## Formation energy, lattice parameter c and mean nearest-neighbour distance across crystals of space group Cc that contain sulfur

The table lists 18 crystals of space group Cc that contain sulfur with their formation energy, lattice parameter c and mean nearest-neighbour distance. I calculated all values with r2SCAN in the unnamed code.

```
crystal,formation energy (eV/atom),c (Å),mean nearest-neighbour distance (Å)
Al2TeSeS,-0.97,7.202,2.3733
GaInTeS2,-0.69,7.229,2.3996
AgHgAsS3,-0.22,7.847,2.3440
Ag2GeS3,-0.31,6.635,2.3102
InCuSeS,-0.61,6.960,2.3801
MgAg2SnTe3S,-0.44,8.919,2.6048
Cd3Se2S,-0.78,7.402,2.5839
Sb2TeSeS,-0.18,7.998,2.5869
GaCdCuS3,-0.73,6.746,2.3133
MgZnSeS,-1.23,6.895,2.4027
NaH3SO5,-1.45,7.970,1.3087
Ga2TeSeS,-0.67,7.216,2.3875
Li2GeS3,-1.05,6.420,2.2611
GaCuTeS,-0.50,6.854,2.3729
CdAg2SnTe3S,-0.30,8.935,2.6216
Ag2HgSnTe3S,-0.20,8.927,2.6264
GaCuSeS,-0.65,6.614,2.3177
Cu2GeS3,-0.43,6.443,2.2468
```

Crystals with a larger lattice parameter c mostly have a larger mean nearest-neighbour distance as well, though not in every case. NaH3SO5 and MgZnSeS do not fit the tendency. With 7.970 Å against 6.895 Å, NaH3SO5 has the larger lattice parameter c, while its mean nearest-neighbour distance of 1.3087 Å is smaller than the 2.4027 Å of MgZnSeS.